### Calculated mean nearest-neighbour distance, formation energy and density for a set of crystals that contain lead

The table lists mean nearest-neighbour distance, formation energy and density for 9 crystals that contain lead, calculated at the PBEsol level with VASP 6.6.1. The mean atomic mass requires no calculation beyond the formula.

| crystal | structure | mean nearest-neighbour distance (Å) | formation energy (eV/atom) | mean atomic mass (u) | density (g/cm³) |
|---|---|---|---|---|---|
| Pb5Sb | R32 | 3.4381 | 0.016 | 193 | 10.9 |
| RuSnPb2O6 | I4/m | 2.1140 | -1.226 | 73 | 9.4 |
| Pb5S4O | I4/mmm | 2.7699 | -0.569 | 118 | 8.2 |
| SnPb2Se3 | Cmmm | 3.0006 | -0.499 | 128 | 7.7 |
| Sn2Pb2Se3S | I4/mmm | 2.9634 | -0.487 | 115 | 7.1 |
| MgPb3S4 | Pm-3m | 2.8888 | -0.679 | 97 | 6.7 |
| Sn2PbS3 | P-3m1 | 2.8863 | -0.486 | 90 | 6.1 |
| Ca2NbPbO6 | P4/mmm | 2.1897 | -2.213 | 48 | 5.6 |
| Li4PbP2 | R-3m | 2.5242 | -0.371 | 42 | 3.8 |

Crystals with a larger mean nearest-neighbour distance mostly have a higher mean atomic mass as well. Counter to this, the mean atomic mass of MgPb3S4 (97 u) is lower than that of Pb5S4O (118 u), although MgPb3S4 has the larger mean nearest-neighbour distance (2.8888 Å against 2.7699 Å). Pb5Sb has the largest mean nearest-neighbour distance (3.4381 Å), RuSnPb2O6 the smallest (2.1140 Å).